### Calculated density and volume per atom for crystals of three elements

Below are calculated values of the density and volume per atom for 12 crystals of three elements. The method throughout was SevenNet-l3i5, run in SevenNet.

```json
[
  {"crystal": "Cs3Sb2I9", "structure": "P-3m1", "density (g/cm³)": 4.20, "volume per atom (Å³)": 50.42},
  {"crystal": "YNbO4", "structure": "Imm2", "density (g/cm³)": 3.01, "volume per atom (Å³)": 22.63},
  {"crystal": "Zr2TiAl", "structure": "R-3m", "density (g/cm³)": 5.36, "volume per atom (Å³)": 19.92},
  {"crystal": "K2MgF4", "structure": "I4/mmm", "density (g/cm³)": 2.73, "volume per atom (Å³)": 15.51},
  {"crystal": "ScBiO3", "structure": "Cm", "density (g/cm³)": 6.98, "volume per atom (Å³)": 14.37},
  {"crystal": "CuSnF6", "structure": "R-3", "density (g/cm³)": 4.36, "volume per atom (Å³)": 14.12},
  {"crystal": "YGaN2", "structure": "I4_1/amd", "density (g/cm³)": 6.16, "volume per atom (Å³)": 12.57},
  {"crystal": "ScAl3N4", "structure": "Cm", "density (g/cm³)": 3.27, "volume per atom (Å³)": 11.54},
  {"crystal": "ScTaO4", "structure": "Pc", "density (g/cm³)": 7.13, "volume per atom (Å³)": 11.25},
  {"crystal": "TaNbN2", "structure": "Imm2", "density (g/cm³)": 11.36, "volume per atom (Å³)": 11.04},
  {"crystal": "TaV3B4", "structure": "Imm2", "density (g/cm³)": 8.04, "volume per atom (Å³)": 9.73},
  {"crystal": "CrWB2", "structure": "Amm2", "density (g/cm³)": 11.21, "volume per atom (Å³)": 9.53}
]
```

The largest volume per atom in the table belongs to Cs3Sb2I9 (50.42 Å³), and the smallest to CrWB2 (9.53 Å³). Taken across the table, the crystals with the larger volume per atom mostly show the lower density. Compare Cs3Sb2I9 and K2MgF4. Although Cs3Sb2I9 has the larger volume per atom (50.42 Å³, with 15.51 Å³ for K2MgF4), its density is higher, at 4.20 g/cm³ against 2.73 g/cm³. Why is Cs3Sb2I9 denser than K2MgF4 when its atoms take up more room? Its mean atomic mass is 127.45 u, against 25.50 u, and that is enough to outweigh the extra volume. Nearly matching volume per atom values, 11.25 Å³ for ScTaO4 and 11.04 Å³ for TaNbN2, sit alongside a clear difference in density, 7.13 g/cm³ against 11.36 g/cm³.